## Calculated bulk modulus and longitudinal speed of sound for crystals of four elements

For 6 crystals of four elements, the table gives the bulk modulus and longitudinal speed of sound. These values come from calculations with PBEsol, carried out in VASP.

| crystal | bulk modulus (GPa) | longitudinal speed of sound (km/s) |
|---|---|---|
| ZnCd2Te2S (I-4m2) | 50 | 3.7 |
| GaInAsP (Pmm2) | 68 | 4.8 |
| K2Y2SO3 (Pm) | 64 | 5.4 |
| Mg2Zn3CdO6 (P31m) | 129 | 5.9 |
| GaInB2N4 (P2/m) | 157 | 6.6 |
| TiMoCN (P4/mmm) | 324 | 8.6 |

If we compare the longitudinal speed of sound with the bulk modulus, we find that the two rise together for the most part. K2Y2SO3 does not fit this tendency: its longitudinal speed of sound is higher than that of GaInAsP (5.4 km/s against 4.8 km/s), yet its bulk modulus is lower (64 GPa against 68 GPa). Of all the crystals listed, TiMoCN has the highest longitudinal speed of sound (8.6 km/s) and ZnCd2Te2S the lowest (3.7 km/s).